**Calculated formation energy and Fermi velocity for crystals of two elements**

The table below lists the formation energy and Fermi velocity of 17 crystals of two elements, all calculated with LDA in VASP 6.6.1.

```
crystal     structure  formation energy (eV/atom)  mean Fermi velocity (×10⁵ m/s)
TiC           WC type                       -0.22                            2.49
TiNb2       CdI2 type                       -0.01                            2.78
Cu2W           P6/mmm                        0.35                            2.85
TiMo             Cmme                       -0.04                            3.04
GdAg        CsCl type                       -0.32                            3.52
NiRu2       CdI2 type                        0.15                            3.77
NiRu             R-3m                        0.17                            3.87
IrW            P4/nmm                       -0.10                            5.24
VCr         CsCl type                       -0.09                            5.29
Pd2Si    antifluorite                       -0.66                            5.60
YAg2           I4/mmm                       -0.36                            5.88
GeC         rock salt                        1.18                            6.90
ZrAs        rock salt                       -1.18                            7.42
GaCu             P3m1                        0.05                            9.16
HgPd           P4/mmm                       -0.25                            9.92
LiAg3            Cmmm                       -0.13                           10.48
BAs         rock salt                        0.83                           12.14
```

There is no obvious connection between the formation energy and the Fermi velocity across these crystals. For the 3 crystals that contain titanium, the mean Fermi velocity is 2.77 ×10⁵ m/s. The rest of the table averages 6.57 ×10⁵ m/s. BAs has the highest Fermi velocity in the table at 12.14 ×10⁵ m/s, while TiC has the lowest at 2.49 ×10⁵ m/s.